Here we collect the elastic constant C44 and minimum optical phonon frequency of 14 crystals of three elements. The values come from calculations with PET-OMat-S, run in UPET 0.3.1.

| crystal | C44 (GPa) | min. optical phonon at Γ (cm⁻¹) |
|---|---|---|
| Cu6PtAs (Fm-3m) | 66.5 | 83 |
| HfGe2Sn (P-4m2) | 4.3 | 37 |
| Al2Cu2Pt (R3m) | 45.8 | 63 |
| MnNi3Pt2 (P4/mmm) | 102.0 | 68 |
| NiAgSb2 (P-3m1) | 30.8 | 86 |
| K3In3Bi2 (P-6m2) | 3.9 | -35 |
| CaHgSn2 (P4/mmm) | 9.8 | 45 |
| ZrSnS4 (P-4m2) | 28.9 | 34 |
| Co6NiPt (P-6m2) | 79.9 | 102 |
| ZnNiGe2 (P-3m1) | 33.8 | 91 |
| In7Pd2Sn3 (P3m1) | 13.7 | 24 |
| AlCu2Ag (Heusler) | 63.9 | 137 |
| MgSnSe3 (R-3) | 16.3 | 58 |
| AlCu2Pt (R3m) | 27.2 | 46 |

AlCu2Ag has the highest minimum optical phonon frequency in the table, 137 cm⁻¹. K3In3Bi2 has the lowest, -35 cm⁻¹. There is a trend between the minimum optical phonon frequency and the elastic constant C44. Crystals with a higher minimum optical phonon frequency mostly show a higher elastic constant C44.

ZnNiGe2 and MnNi3Pt2 go against this trend. ZnNiGe2 has the higher minimum optical phonon frequency of the two, 91 cm⁻¹ against 68 cm⁻¹. Yet its elastic constant C44 is lower: 33.8 GPa against 102.0 GPa. Crystals that contain nickel number 4. On average their minimum optical phonon frequency is 87 cm⁻¹, against 49 cm⁻¹ for the others. Imaginary phonon frequencies appear in the table with a minus sign. Their presence means this form of the structure is not stable.